# Computed minimum direct gap and ionisation energy for a set of sheets that contain selenium

We report the minimum direct gap and ionisation energy of 10 sheets that contain selenium, calculated at the LDA level with PySCF 2.15.1. All structures had been optimised with rev-vdW-DF2 before the present calculations.

| crystal | form | minimum direct gap (eV) | ionisation energy (eV) |
|---|---|---|---|
| WSe2 | turned 180°, Se over W | 1.6 | 5.059 |
| MoSe2 | 4 layers | 1.5 | 5.112 |
| PtSnSe2S2 | single layer | 1.3 | 5.566 |
| PdPtSe2S2 | 2 layers | 1.1 | 5.128 |
| PbSe | 2 layers | 1.0 | 4.752 |
| PtSn3Se8 | 2 layers | 0.9 | 6.066 |
| Sb4Te3Se3 | single layer | 0.9 | 5.069 |
| GeSe | 5 layers | 0.8 | 4.935 |
| Ge2Sb2Se5 | single layer | 0.7 | 5.388 |
| Sn4TeSe2S | 2 layers | 0.5 | 4.402 |

The ionisation energy is highest for PtSn3Se8, at 6.066 eV, and lowest for Sn4TeSe2S, at 4.402 eV. For the crystals listed, knowledge of the minimum direct gap gives little indication of the ionisation energy. The mean ionisation energy is 5.587 eV for the 3 crystals that contain platinum and 4.960 eV for all others.